## Fermi velocities for a set of crystals of space group R-3m that contain oxygen

For this exercise I calculated the Fermi velocities of 9 crystals of space group R-3m that contain oxygen with PBEsol, running FLEUR MaX-R8.1, and collected the results in the table below. The crystal structures come from an earlier relaxation with PBE. Only the mean atomic mass is not a calculated result here. The formula determines it.

```
crystal  mean atomic mass (u)  mean Fermi velocity (×10⁵ m/s)
Co2SO                   41.48                             1.1
MgCoO2                  28.81                             1.3
MgCuO2                  29.96                             1.3
CoNiO2                  37.41                             1.3
Fe2SO                   39.94                             1.4
MgPtO2                  62.85                             1.7
CuAuO2                  73.13                             3.3
CoPdO2                  49.34                             4.2
Cu2SO                   43.79                             4.8
```

Crystals with a higher Fermi velocity mostly have a higher mean atomic mass as well. Among the exceptions I count MgCoO2 and Co2SO. Here the crystal with the higher Fermi velocity, MgCoO2 (1.3 ×10⁵ m/s against 1.1 ×10⁵ m/s), has the lower mean atomic mass (28.81 u against 41.48 u). If I take only the 3 crystals that contain copper, the mean Fermi velocity is 3.1 ×10⁵ m/s. Without them it is 1.8 ×10⁵ m/s. The highest Fermi velocity in the table belongs to Cu2SO (4.8 ×10⁵ m/s), the lowest to Co2SO (1.1 ×10⁵ m/s).